# Crystals that contain palladium: volume per atom, formation energy and density

For 9 crystals that contain palladium, volume per atom, formation energy and density were computed at the PBE level using Quantum ESPRESSO and are summarized in the table. The mean atomic mass column is obtained from composition alone, not from the calculations.

```json
[
  {"crystal": "PdIr", "structure": "P-3m1", "mean atomic mass (u)": 149.3, "volume per atom (Å³)": 14.918, "formation energy (eV/atom)": 0.08, "density (g/cm³)": 16.621},
  {"crystal": "CdPd2", "structure": "P6_3/mmc", "mean atomic mass (u)": 108.4, "volume per atom (Å³)": 17.703, "formation energy (eV/atom)": -0.15, "density (g/cm³)": 10.170},
  {"crystal": "Pd2Ge", "structure": "P-62m", "mean atomic mass (u)": 95.2, "volume per atom (Å³)": 15.419, "formation energy (eV/atom)": -0.53, "density (g/cm³)": 10.248},
  {"crystal": "AlPd2", "structure": "Pnma", "mean atomic mass (u)": 79.9, "volume per atom (Å³)": 14.752, "formation energy (eV/atom)": -0.81, "density (g/cm³)": 8.998},
  {"crystal": "PdPtSi4", "structure": "R-3m", "mean atomic mass (u)": 69.0, "volume per atom (Å³)": 15.611, "formation energy (eV/atom)": -0.13, "density (g/cm³)": 7.337},
  {"crystal": "Al4PdIr", "structure": "P4/mmm", "mean atomic mass (u)": 67.8, "volume per atom (Å³)": 17.533, "formation energy (eV/atom)": -0.55, "density (g/cm³)": 6.418},
  {"crystal": "PdPtCl8", "structure": "Imm2", "mean atomic mass (u)": 58.5, "volume per atom (Å³)": 24.056, "formation energy (eV/atom)": -0.32, "density (g/cm³)": 4.039},
  {"crystal": "CoPd2Si6", "structure": "I4/mmm", "mean atomic mass (u)": 48.9, "volume per atom (Å³)": 15.002, "formation energy (eV/atom)": -0.29, "density (g/cm³)": 5.415},
  {"crystal": "ScPdC2", "structure": "P4/nmm", "mean atomic mass (u)": 43.8, "volume per atom (Å³)": 12.231, "formation energy (eV/atom)": -0.12, "density (g/cm³)": 5.953}
]
```

Volume per atom and formation energy show no systematic correlation here. For Pd2Ge and PdPtSi4, volume per atom agrees closely (15.419 Å³ against 15.611 Å³), but formation energy does not (-0.53 eV/atom against -0.13 eV/atom). The largest volume per atom is found for PdPtCl8, the smallest volume per atom for ScPdC2.